For 8 crystals that contain palladium, the density and volume per atom listed in the table are results of calculations carried out with VASP at the RPBE level.

```
crystal             density (g/cm³)  volume per atom (Å³)
Pd2Bi2Te (R-3m)                9.53                 26.42
PdTe2 (CdI2 type)              7.64                 26.21
PdTe (NiAs type)               8.59                 22.61
InPd (rock salt)               8.55                 21.49
SrPd2As2 (I4/mmm)              7.11                 21.04
InPd (CsCl type)               9.88                 18.59
Pd3PbC (Pm-3m)                11.05                 16.19
Al3Pd (Cu3Au type)             4.90                 15.86
```

Of the crystals in the table, Pd3PbC has the highest density, at 11.05 g/cm³, while Al3Pd has the lowest, at 4.90 g/cm³. The volumes per atom do not follow the densities in any recognisable way across these crystals. Throughout, density is obtained as the mean atomic mass over the volume per atom, where a mass in u divided by a volume in Å³ is converted to g/cm³ by the factor 1.6605.